What follows are calculated mean nearest-neighbour distance, formation energy and density for 11 crystals of space group I-4m2 that contain selenium. I did the calculations in VASP at the r2SCAN level.

```
crystal     mean nearest-neighbour distance (Å)  formation energy (eV/atom)  density (g/cm³)
RbHg2AsSe                                2.7848                      −0.388              6.2
RbZn2AsSe                                2.5743                      −0.550              4.3
RbCd2AsSe                                2.7571                      −0.567              4.6
NaTlSe2                                  2.9604                      −0.340              6.1
Cd5TeSe2S2                               2.6286                      −0.716              5.3
RbMg2AsSe                                2.6722                      −0.911              3.0
Cd2HgTe2Se                               2.7618                      −0.487              6.3
Hg5Se2S3                                 2.6067                      −0.209              7.6
TlAuSe2                                  2.7182                      −0.019              9.0
CdPbSeS                                  2.7480                      −0.637              7.1
Hg5SeS4                                  2.5846                      −0.201              7.5
```

- I see a general trend: a higher formation energy usually comes with a higher density.
- An exception I noticed is NaTlSe2: its formation energy of −0.340 eV/atom is above the −0.637 eV/atom of CdPbSeS, but its density, 6.1 g/cm³, is lower than the 7.1 g/cm³ I get for CdPbSeS.
- Among the 4 crystals that contain rubidium, the mean formation energy is −0.604 eV/atom, compared with −0.373 eV/atom for the remaining ones.
- I get the highest formation energy for TlAuSe2 (−0.019 eV/atom) and the lowest formation energy for RbMg2AsSe (−0.911 eV/atom).